# Crystals that contain potassium: band gap and effective electron mass

The band gap and effective electron mass shown below were not measured but calculated, with PBEsol in PySCF 2.15.1, for 9 crystals that contain potassium. For these calculations we started from crystal structures that had been relaxed with r2SCAN. We should keep in mind that the mean atomic mass is fixed by the formula and is therefore not a calculated result.

| crystal | structure | mean atomic mass (u) | band gap (eV) | electron mass (mₑ) |
|---|---|---|---|---|
| KNbO3 | R3m | 36.00 | 2.22 | 0.741 |
| K2SnCl6 | Fm-3m | 45.51 | 2.32 | 0.439 |
| KIrS2 | P-3m1 | 73.86 | 1.14 | 0.422 |
| K2AgI3 | P-3m1 | 94.46 | 2.31 | 0.284 |
| KZnF3 | cubic perovskite | 32.29 | 3.55 | 0.433 |
| K2CuSb | Cmcm | 65.88 | 1.05 | 0.408 |
| KNbS3 | R3m | 45.64 | 0.43 | 0.413 |
| KCdF3 | cubic perovskite | 41.70 | 2.87 | 0.441 |
| KF | rock salt | 29.05 | 6.18 | 0.540 |

Reading down the column, we find that the band gap is largest for KF, at 6.18 eV, and smallest for KNbS3, at 0.43 eV. In most cases, the crystal with the higher mean atomic mass of a pair is also the one whose band gap is smaller, so one property tends to fall as the other rises. An exception can be found in K2AgI3 and KNbS3. With 94.46 u, K2AgI3 has a higher mean atomic mass than KNbS3 with 45.64 u, yet its band gap (2.31 eV) is larger than the band gap of KNbS3 (0.43 eV).